Using MACE at the MACE-MPA-0 level, we calculated the maximum zone-centre phonon frequency without LO shift, volume per atom and minimum optical phonon frequency of 14 crystals of three elements. The results are tabulated below.

| crystal | structure | max. phonon at Γ, no LO shift (cm⁻¹) | volume per atom (Å³) | min. optical phonon at Γ (cm⁻¹) |
|---|---|---|---|---|
| CrFeB8 | P2/m | 839.0 | 7.3 | 226.9 |
| NbSiO4 | R-3m | 609.4 | 9.3 | -209.5 |
| Mn2Ni5Pt | Cmmm | 259.5 | 12.2 | 127.6 |
| CoMoSi | P-62m | 395.7 | 12.4 | 107.6 |
| ZnAu2O4 | I4_1/a | 569.9 | 12.6 | -26.0 |
| Hf2Al2O7 | C2/m | 881.0 | 12.7 | -43.2 |
| ZrCoGe2 | P4/nmm | 294.1 | 16.2 | 85.8 |
| TiNbAl2 | Heusler | 263.7 | 16.9 | 26.1 |
| InNi2Bi | Immm | 159.0 | 18.0 | -56.6 |
| Ca3SeO2 | I4/mmm | 392.4 | 18.8 | -104.3 |
| Ag5PdSn2 | Pmm2 | 139.2 | 18.9 | 39.4 |
| GaAlAs2 | P-3m1 | 221.5 | 19.1 | 95.0 |
| GaCuS2 | P3m1 | 353.4 | 19.3 | 67.0 |
| Ga2GeTe4 | I-4m2 | 154.2 | 28.1 | -61.4 |

- Of the crystals listed, Ga2GeTe4 has the largest volume per atom (28.1 Å³) and CrFeB8 the smallest (7.3 Å³).
- On the whole, the maximum zone-centre phonon frequency without LO shift tends to fall as the volume per atom rises.
- Compare Ca3SeO2 with Mn2Ni5Pt: the former has the larger volume per atom, at 18.8 Å³ against 12.2 Å³, but its maximum zone-centre phonon frequency without LO shift of 392.4 cm⁻¹ is higher than the 259.5 cm⁻¹ of Mn2Ni5Pt.
- For the 3 entries that contain gallium, the mean volume per atom comes to 22.2 Å³. For all other entries it is 14.1 Å³.
- Although the volume per atom of ZnAu2O4 (12.6 Å³) is close to that of Hf2Al2O7 (12.7 Å³), their maximum zone-centre phonon frequency without LO shift differs markedly: 569.9 cm⁻¹ against 881.0 cm⁻¹.

Imaginary phonon frequencies are listed as negative numbers. Where one appears, the structure is unstable in the form calculated.